### Calculated effective hole mass, minimum direct gap and electronic permittivity for crystals of four elements

For 11 crystals of four elements, the table gives the effective hole mass, minimum direct gap and electronic permittivity as calculated with LDA. The calculations were run in VASP. I should mention that the geometries were relaxed with r2SCAN before these calculations were done.

| crystal | structure | hole mass (mₑ) | minimum direct gap (eV) | electronic relative permittivity |
|---|---|---|---|---|
| Ca2SiGeO6 | Fm-3m | 0.88 | 2.1 | 4.020 |
| Zn2SiSnO6 | R3 | 2.35 | 2.2 | 4.332 |
| Ca2TaAlO6 | Fm-3m | 1.12 | 3.5 | 4.439 |
| HfZn2SiO6 | R3 | 2.89 | 3.4 | 4.497 |
| Sr3HfTiO7 | I4mm | 1.39 | 2.0 | 4.828 |
| Ba2CdSe2F2 | P-4m2 | 0.77 | 1.7 | 5.105 |
| BaYSe2F | P4/mmm | 0.43 | 1.6 | 5.835 |
| Ba2TaAsO6 | Fm-3m | 0.34 | 2.3 | 6.165 |
| BeCdSeS | Pmm2 | 0.33 | 1.4 | 6.587 |
| CaAlAsO | P6_3mc | 0.32 | 2.2 | 6.723 |
| CaGaAsO | P6_3mc | 0.20 | 1.5 | 8.665 |

- The lowest electronic permittivity belongs to Ca2SiGeO6, at 4.020. The highest belongs to CaGaAsO, at 8.665.
- The effective hole mass and the electronic permittivity mostly move in opposite directions here: when the effective hole mass is larger, the electronic permittivity tends to be lower.
- HfZn2SiO6 and Ca2SiGeO6 go against this. The effective hole mass of HfZn2SiO6 is larger (2.89 mₑ against 0.88 mₑ), but its electronic permittivity is higher than that of Ca2SiGeO6 (4.497 against 4.020).
- For the 3 crystals that contain arsenic, the average electronic permittivity is 7.184. For all the others it is 4.955.